Using rSCAN in VASP, the band gaps were calculated for 6 crystals of space group C2/m that contain nitrogen, and these values make up the table below. All calculations were done on structures that had previously been relaxed with PBE. The mean atomic mass is included for comparison, and it is obtained from the chemical formula rather than from the calculations.

```
crystal     mean atomic mass (u)  band gap (eV)
Zr3CN2                        52          0.000
ZrHfN2                        74          0.000
TaNbN2                        75          0.000
Zr2Si3GeN8                    32          0.764
YSc6InN8                      37          0.791
ZrSi3Ge2N8                    31          1.610
```

In most cases, the crystals with a larger band gap are the ones whose mean atomic mass is lower, so the two properties tend to change in opposite directions. YSc6InN8 does not follow this trend, however: its band gap is larger than that of Zr2Si3GeN8 (0.791 eV against 0.764 eV), yet its mean atomic mass, 37 u, is higher than the 32 u of Zr2Si3GeN8.

However, such calculations say nothing about whether all of these crystals can be made, and some exist only as theoretical structures.